Table of mean nearest-neighbour distance, density and minimum direct gap for crystals that contain sulfur

For 12 crystals that contain sulfur, mean nearest-neighbour distance, density and minimum direct gap were computed using LDA in VASP, and the results are collected below. Mean atomic masses come from the formulas, not from the calculations.

```json
[
  {"crystal": "K2S", "structure": "P6_3/mmc", "mean nearest-neighbour distance (Å)": 3.1083, "density (g/cm³)": 2.361, "mean atomic mass (u)": 36.75, "minimum direct gap (eV)": 2.251},
  {"crystal": "Cd4PbSeS4", "structure": "I-4m2", "mean nearest-neighbour distance (Å)": 2.5475, "density (g/cm³)": 5.426, "mean atomic mass (u)": 86.41, "minimum direct gap (eV)": 0.981},
  {"crystal": "HfS2", "structure": "Fd-3m", "mean nearest-neighbour distance (Å)": 2.5120, "density (g/cm³)": 6.283, "mean atomic mass (u)": 80.87, "minimum direct gap (eV)": 0.229},
  {"crystal": "MgCdSeS", "structure": "R3m", "mean nearest-neighbour distance (Å)": 2.4705, "density (g/cm³)": 4.178, "mean atomic mass (u)": 61.94, "minimum direct gap (eV)": 1.571},
  {"crystal": "In2Au2Se3S", "structure": "C2", "mean nearest-neighbour distance (Å)": 2.4535, "density (g/cm³)": 7.650, "mean atomic mass (u)": 111.57, "minimum direct gap (eV)": 0.696},
  {"crystal": "HfPtS4", "structure": "P2/m", "mean nearest-neighbour distance (Å)": 2.4216, "density (g/cm³)": 7.262, "mean atomic mass (u)": 83.64, "minimum direct gap (eV)": 0.792},
  {"crystal": "PtSnS4", "structure": "P2/m", "mean nearest-neighbour distance (Å)": 2.4100, "density (g/cm³)": 6.303, "mean atomic mass (u)": 73.67, "minimum direct gap (eV)": 0.899},
  {"crystal": "Mg6ZnS7", "structure": "I-4m2", "mean nearest-neighbour distance (Å)": 2.4001, "density (g/cm³)": 2.409, "mean atomic mass (u)": 31.12, "minimum direct gap (eV)": 2.989},
  {"crystal": "Zn2SeS", "structure": "R3m", "mean nearest-neighbour distance (Å)": 2.3261, "density (g/cm³)": 4.982, "mean atomic mass (u)": 60.45, "minimum direct gap (eV)": 1.453},
  {"crystal": "ZnS", "structure": "zinc blende", "mean nearest-neighbour distance (Å)": 2.2978, "density (g/cm³)": 4.331, "mean atomic mass (u)": 48.72, "minimum direct gap (eV)": 2.130},
  {"crystal": "AlCuSeS", "structure": "R3m", "mean nearest-neighbour distance (Å)": 2.2523, "density (g/cm³)": 4.351, "mean atomic mass (u)": 50.39, "minimum direct gap (eV)": 0.254},
  {"crystal": "SiS2O6", "structure": "P2_1/c", "mean nearest-neighbour distance (Å)": 1.5714, "density (g/cm³)": 2.966, "mean atomic mass (u)": 20.91, "minimum direct gap (eV)": 5.223}
]
```

The mean atomic mass mostly follows the density: the higher the one, the higher the other, with some exceptions. Not every pair fits. PtSnS4 has 6.303 g/cm³ for the density and Cd4PbSeS4 has 5.426 g/cm³, but the mean atomic mass of PtSnS4 (73.67 u) is lower than that of Cd4PbSeS4 (86.41 u). Density is mean atomic mass over volume per atom. For Cd4PbSeS4 the atoms are heavier, but the volume per atom is 26.45 Å³ against 19.41 Å³ for PtSnS4. This larger volume makes Cd4PbSeS4 the less dense crystal. Compare AlCuSeS with MgCdSeS as well. The density of AlCuSeS is higher (4.351 g/cm³ vs 4.178 g/cm³), while the mean atomic mass of AlCuSeS is lower (50.39 u vs 61.94 u). Volume per atom of MgCdSeS is 24.62 Å³, against 19.23 Å³ for AlCuSeS. That is why MgCdSeS is the less dense of the two even with heavier atoms. Density is mean atomic mass over volume per atom. At 7.650 g/cm³, the density of In2Au2Se3S is the highest in the set, while K2S sits at the bottom with 2.361 g/cm³.

Volumes from LDA are usually a little smaller than measured. Densities are therefore slightly high. Not all of these crystals are known to be makeable. The calculations do not tell, and some exist only on paper.